For 11 films that contain oxygen, the ionisation energy and maximum atomic spin moment were calculated with PBEsol, using GPAW, and the results are collected in the following table.

| crystal | crystal structure | film | ionisation energy (eV) | max. spin moment of an atom (μB) |
|---|---|---|---|---|
| BaFe2S2O(100) | Pmmn | 5.8 Å | 3.5 | 2.8 |
| Cs2NiO2(110) | I4/mmm | 9.2 Å | 3.7 | 1.2 |
| Ti3O5(001) | Cmcm | 5.0 Å | 4.7 | 0.0 |
| Sr3Mn2O5(001) | – | 13 Å, Mn at the surface | 5.0 | 4.4 |
| NbVO4(110) | I4_1md | 4.7 Å | 5.1 | 1.6 |
| MnWO4(001) | P2/c | 7.5 Å | 5.2 | 4.3 |
| TaCrO4(110) | I4_1md | 4.7 Å | 5.8 | 2.6 |
| TaFeO4(001) | P2_1/c | 5.1 Å | 5.9 | 3.9 |
| NiWO4(001) | P2/c | 9.8 Å | 6.3 | 1.5 |
| MnO2(001) | Pnma | 6.9 Å | 6.4 | 2.8 |
| VSnO4(100) | Cmmm | 13.0 Å | 6.6 | 1.0 |

The largest maximum atomic spin moment is found for Sr3Mn2O5(001) and the smallest for Ti3O5(001). No clear connection between the maximum atomic spin moment and the ionisation energy can be seen among these crystals.